Below are volume per atom and density for 8 crystals of space group P1 that contain sulfur. They come from calculations with PBE, carried out in VASP.

| crystal | volume per atom (Å³) | density (g/cm³) |
|---|---|---|
| Ta2SN4 | 17.94 | 5.950 |
| Sn2PbS3 | 27.11 | 5.520 |
| Sn3Se2S | 27.95 | 5.408 |
| ZnCd3Se3S | 27.22 | 5.121 |
| Zn2Be3Cd2Hg3S10 | 21.16 | 5.120 |
| MgCd2S3 | 25.09 | 3.809 |
| BaS | 41.02 | 3.428 |
| Be6S | 11.25 | 1.816 |

There is no clear link between density and volume per atom in this set. The density follows from two numbers, the mean atomic mass and the volume per atom. Dividing the first, in u, by the second, in Å³, and multiplying by 1.6605 gives g/cm³. The largest volume per atom in the table belongs to BaS (41.02 Å³), the smallest to Be6S (11.25 Å³).